This table covers 7 crystals of three elements. It gives their effective electron mass, effective hole mass and band gap, calculated with PBEsol. The program was PySCF. The atomic positions and cells were relaxed with r2SCAN before this step. The mean atomic mass is taken directly from the formula.

```
crystal	structure	mean atomic mass (u)	electron mass (mₑ)	hole mass (mₑ)	band gap (eV)
K2CuSb	Cmcm	65.9	0.408	1.3	1.05
Sn4Se3S5	R3m	72.7	0.350	1.2	0.60
CsAu3Te2	P-3m1	163.2	0.279	0.8	1.98
KNbS3	R3m	45.6	0.413	0.6	0.43
TaRuAs	half-Heusler	119.0	0.243	0.6	0.47
AlGeP	P3m1	43.5	0.330	0.2	0.60
Cd5Se4S	R3m	91.0	0.048	0.1	0.41
```

In most cases a larger effective hole mass goes with a larger band gap. This is a tendency, not a law. Compare KNbS3 and AlGeP. The effective hole mass of KNbS3 is larger: 0.6 mₑ against 0.2 mₑ. But its band gap is smaller: 0.43 eV against 0.60 eV. The effective hole mass ranges from 0.1 mₑ for Cd5Se4S to 1.3 mₑ for K2CuSb.